This table contains 7 crystals of space group R3m. Their density and elastic constant C44 were computed with MACE-MPA-0 in MACE.

```
crystal     density (g/cm³)  C44 (GPa)
GaB6P7                  3.3         63
AlGaSbP                 4.1         27
CdHg4TeS4               6.7         12
Al7GaAu4                7.8         37
ZrTaSiC                 8.6         45
Ni3Cu3Sn2               9.2         20
HfTi2Ta2N5             11.2        147
```

The density shows no clear dependence on the elastic constant C44 among these crystals. The elastic constant C44 ranges from 12 GPa for CdHg4TeS4 to 147 GPa for HfTi2Ta2N5.